The table lists the maximum atomic spin moment and maximum gap near the Fermi level of 11 point defects in crystals that contain germanium. All values were calculated with PBE in VASP.

```json
[
  {"crystal": "ZrHfGe2O8", "crystal structure": "I-4", "defect": "Ga-doped, cell of 24 atoms", "max. spin moment of an atom (μB)": 0.10, "max. gap near the Fermi level (eV)": 3.92},
  {"crystal": "Cs2GeCl6", "crystal structure": "Fm-3m", "defect": "Al-doped, cell of 36 atoms", "max. spin moment of an atom (μB)": 0.11, "max. gap near the Fermi level (eV)": 2.90},
  {"crystal": "Sc2ZnGeO6", "crystal structure": "R3", "defect": "Zn-on-Sc antisite (site 1 of 2), cell of 40 atoms", "max. spin moment of an atom (μB)": 0.11, "max. gap near the Fermi level (eV)": 3.05},
  {"crystal": "SiGeN2O", "crystal structure": "Cm", "defect": "In-doped, cell of 30 atoms", "max. spin moment of an atom (μB)": 0.16, "max. gap near the Fermi level (eV)": 2.88},
  {"crystal": "Ge2N2O", "crystal structure": "Cmc2_1", "defect": "25% H", "max. spin moment of an atom (μB)": 0.17, "max. gap near the Fermi level (eV)": 1.46},
  {"crystal": "Zn2GeSnN4", "crystal structure": "Pc", "defect": "6.25% C", "max. spin moment of an atom (μB)": 0.23, "max. gap near the Fermi level (eV)": 0.53},
  {"crystal": "Mg2TiGeO6", "crystal structure": "R3", "defect": "Mg vacancy (site 2 of 2), cell of 39 atoms", "max. spin moment of an atom (μB)": 0.30, "max. gap near the Fermi level (eV)": 2.94},
  {"crystal": "AlGaGeO5", "crystal structure": "Pc", "defect": "Al vacancy (5-fold site), cell of 31 atoms", "max. spin moment of an atom (μB)": 0.47, "max. gap near the Fermi level (eV)": 2.20},
  {"crystal": "Rb2GeS3", "crystal structure": "C2/m", "defect": "5.56% N", "max. spin moment of an atom (μB)": 0.55, "max. gap near the Fermi level (eV)": 1.18},
  {"crystal": "Mg4SiGeO8", "crystal structure": "Ima2", "defect": "Cu-doped, cell of 28 atoms", "max. spin moment of an atom (μB)": 0.61, "max. gap near the Fermi level (eV)": 1.78},
  {"crystal": "Si3Ge2SnN8", "crystal structure": "Pm", "defect": "Ge vacancy (site 1 of 2), cell of 27 atoms", "max. spin moment of an atom (μB)": 0.70, "max. gap near the Fermi level (eV)": 1.39}
]
```

In most cases, a larger maximum gap near the Fermi level goes with a smaller maximum atomic spin moment. Cu-doped Mg4SiGeO8 and Zn2GeSnN4 with 6.25% C go against this trend. The maximum gap near the Fermi level of Cu-doped Mg4SiGeO8 is larger (1.78 eV against 0.53 eV). Yet its maximum atomic spin moment is larger: 0.61 μB against 0.23 μB. The Mg vacancy in Mg2TiGeO6 and In-doped SiGeN2O form another counterexample. The maximum gap near the Fermi level of the Mg vacancy in Mg2TiGeO6 is larger (2.94 eV against 2.88 eV), while its maximum atomic spin moment is larger (0.30 μB against 0.16 μB). The maximum atomic spin moment ranges from 0.10 μB for Ga-doped ZrHfGe2O8 to 0.70 μB for the Ge vacancy in Si3Ge2SnN8. The 3 crystals that contain silicon have a mean maximum atomic spin moment of 0.49 μB. The others have a mean of 0.26 μB.